Calculated with PBE in Quantum ESPRESSO, the mean nearest-neighbour distance and Debye temperature of 11 crystals with the half-Heusler structure are set out below.

\begin{tabular}{lrr}
\hline
crystal & mean nearest-neighbour distance (Å) & elastic Debye temperature (K) \\
\hline
LiZnN & 2.13 & 639.59 \\
TiNiSi & 2.41 & 577.21 \\
ZrCoP & 2.47 & 474.12 \\
ZrCoAs & 2.53 & 428.69 \\
NaBeAs & 2.54 & 335.58 \\
NbFeSb & 2.58 & 390.56 \\
LiZnAs & 2.58 & 374.11 \\
NaLiS & 2.69 & 320.34 \\
ScAuGe & 2.72 & 263.26 \\
YPdBi & 2.91 & 231.10 \\
YPtBi & 2.92 & 220.54 \\
\hline
\end{tabular}

The Debye temperatures and mean nearest-neighbour distances broadly run in opposite directions: crystals with a higher Debye temperature mostly show a smaller mean nearest-neighbour distance. Compare NbFeSb with NaBeAs: the Debye temperature is 390.56 K for NbFeSb and 335.58 K for NaBeAs, so higher for NbFeSb, whereas the mean nearest-neighbour distance of NbFeSb, 2.58 Å, is larger than that of NaBeAs, 2.54 Å. At 639.59 K, the Debye temperature of LiZnN is the highest in the table. The Debye temperature of YPtBi, at 220.54 K, is the lowest.